# Crystals of space group C2/m, calculated volume per atom, shear modulus and density

For 13 crystals of space group C2/m, the table lists volume per atom, shear modulus and density as calculated at the PET-OMat-S level in UPET.

```
crystal      volume per atom (Å³)  shear modulus (GPa)  density (g/cm³)
ScAl3Ga2N6                   9.41                  151             5.14
ZrTi5N6                     10.09                  147             5.69
Ti5Nb2N7                    10.03                  141             6.19
ScAlInN3                    11.01                  117             5.75
Ni4WMo                      12.34                  101            11.54
Ni2Pt2W                     13.72                   94            16.74
VNi4Mo                      11.87                   93             8.90
Ta3Te4                      24.10                   45            10.37
Ni5Se8                      17.58                   33             6.72
Mg3SnPb2Se6                 25.10                   28             5.95
Cu3Au2                      14.37                   27            13.51
Ni3Au2Sn2                   17.36                   23            11.03
In2Ag3Sn2                   23.09                   16             8.12
```

I find the largest value of shear modulus for ScAl3Ga2N6, 151 GPa, and the smallest for In2Ag3Sn2, 16 GPa. Where the volume per atom is larger, the shear modulus tends to be lower. The tendency does not hold for Ta3Te4 and Cu3Au2. Although Ta3Te4 has the larger volume per atom, 24.10 Å³ compared with 14.37 Å³, its shear modulus of 45 GPa is higher than the 27 GPa of Cu3Au2. Mean shear modulus: 139 GPa for the 4 crystals that contain nitrogen, 51 GPa for the rest.